# Distance to the site's neighbours and change in volume per atom of point defects in crystals that contain magnesium

The table below lists 11 point defects in crystals that contain magnesium with their distance to the site's neighbours and change in volume per atom, all of them calculated with PET-OMat-S in UPET.

```
crystal     crystal structure                                                                defect  mean distance to neighbours (Å)  change in volume (%)
MgZnO2                   P3m1  Li-doped, +0.8% biaxial strain in the (0001) plane, cell of 36 atoms                           2.0152                  −1.1
MgRh2O4                spinel                                            Cr-doped, cell of 28 atoms                           2.0400                  −0.8
Mg2SiSnN4                 I-4                         25% In, +3% biaxial strain in the (001) plane                           2.2623                   4.0
MgAu2Sn2Pb                R3m                                            In-doped, cell of 24 atoms                           3.2262                  −1.1
MgF2                 P4_2/mnm                                            In-doped, cell of 24 atoms                           2.2733                   6.9
SrEuMg4Sb4               P2/m                                                                25% Ge                           2.7557                  −3.8
MgZnTe2                  P3m1                      25% In, −0.8% biaxial strain in the (0001) plane                           2.9061                   2.7
Mg3SbAs                    Pm                                            Sn-doped, cell of 30 atoms                           2.8825                   1.7
MgZn3Te4                P-43m                                                              16.7% Ga                           2.7994                   2.1
MgZnCu                   Imma                                                              8.33% Cd                           3.0115                   0.2
MgZn2O3                 I-4m2   Fe-doped, −2.4% biaxial strain in the (001) plane, cell of 54 atoms                           1.9648                   0.1
```

In this table the change in volume per atom and the distance to the site's neighbours don't show any clear relation to each other. Averaged over the 3 crystals that contain oxygen, the distance to the site's neighbours is 2.0067 Å. For the remaining ones it is 2.7646 Å.